Listed here are 8 crystals of space group P-6m2 together with their density and volume per atom, as calculated in VASP at the rev-vdW-DF2 level. The mean atomic mass is not a calculated result but follows directly from the formula.

```
crystal	density (g/cm³)	volume per atom (Å³)	mean atomic mass (u)
TaMoTe2Se2	8.13	23.48	115.01
WMo6C7	9.68	10.33	60.26
ZrMoS4	4.39	19.88	52.57
RuAsI	7.44	22.54	100.96
WPH	10.56	11.32	71.94
ScInBiI	6.33	32.53	123.91
NbReSe4	7.85	20.98	99.17
TiReTe4	7.84	26.27	124.08
```

The volume per atom is largest for ScInBiI, at 32.53 Å³, and smallest for WMo6C7, at 10.33 Å³. Where the mean atomic mass is higher, the volume per atom is usually larger too, although the relation is not strict. The tendency does not hold for WMo6C7 and ZrMoS4. Although WMo6C7 has a higher mean atomic mass (60.26 u, against 52.57 u for ZrMoS4), its volume per atom of 10.33 Å³ is smaller than the 19.88 Å³ of ZrMoS4.